### Point defects in crystals that contain gallium: density of states near the Fermi level, outward shift of the neighbours and maximum shift of a host atom

The table lists the density of states near the Fermi level, outward shift of the neighbours and maximum shift of a host atom of 12 point defects in crystals that contain gallium, calculated with PBEsol in the unnamed code.

| crystal | crystal structure | defect | DOS within 0.4 eV of the Fermi level (states/eV per atom) | mean outward shift of neighbours (Å) | max. shift of a host atom (Å) |
|---|---|---|---|---|---|
| Ga2In2Te5S | Cm | Te vacancy (next to 2 In), cell of 29 atoms | 0.1 | -0.52 | 0.644 |
| GaInAsN | R3m | Ga vacancy, cell of 27 atoms | 0.2 | 0.04 | 0.483 |
| GaIn2Sb3 | P3m1 | Sb vacancy (next to 1 Ga and 3 In), cell of 23 atoms | 0.2 | -0.27 | 0.471 |
| AlGaPN | R3m | P vacancy, cell of 51 atoms | 0.1 | 0.19 | 0.463 |
| Ga5Sb4As | R3m | Ga vacancy (site 1 of 5), cell of 29 atoms | 0.2 | -0.38 | 0.397 |
| HfTiGa4 | I-4m2 | Ti vacancy, cell of 23 atoms | 0.4 | -0.05 | 0.119 |
| LaGa3Pd2 | P6/mmm | Pd-on-Ga antisite, cell of 36 atoms | 0.5 | 0.00 | 0.119 |
| ThGa | Pnma | Th vacancy (site 2 of 2), cell of 31 atoms | 0.9 | -0.03 | 0.084 |
| SrGa2NiPt | P4/nmm | Ni-on-Ga antisite (4-fold site), cell of 30 atoms | 0.6 | 0.00 | 0.082 |
| GaFe3Ge2 | P6/mmm | Fe vacancy, cell of 35 atoms | 0.6 | -0.04 | 0.072 |
| Hf3Ti2Ga3 | P6_3/mcm | Hf-on-Ti antisite, cell of 32 atoms | 0.8 | 0.05 | 0.058 |
| Ti6Al5Ga | C2/m | Ga-on-Al antisite (site 1 of 3), cell of 36 atoms | 0.8 | -0.01 | 0.025 |

Values of maximum shift of a host atom range from 0.025 Å for the Ga-on-Al antisite in Ti6Al5Ga to 0.644 Å for the Te vacancy in Ga2In2Te5S. On the whole, the density of states near the Fermi level falls as the maximum shift of a host atom rises. For the Ga vacancy in GaInAsN and the P vacancy in AlGaPN the order is different: the Ga vacancy in GaInAsN has the larger maximum shift of a host atom (0.483 Å versus 0.463 Å), while its density of states near the Fermi level (0.2 states/eV per atom) is higher than that of the P vacancy in AlGaPN (0.1 states/eV per atom). The Th vacancy in ThGa and the Fe vacancy in GaFe3Ge2 also run against the tendency. The maximum shift of a host atom of the Th vacancy in ThGa is larger (0.084 Å versus 0.072 Å), but its density of states near the Fermi level is higher than that of the Fe vacancy in GaFe3Ge2 (0.9 states/eV per atom versus 0.6 states/eV per atom). The mean maximum shift of a host atom is 0.533 Å over the 3 crystals that contain indium and 0.158 Å over the remainder.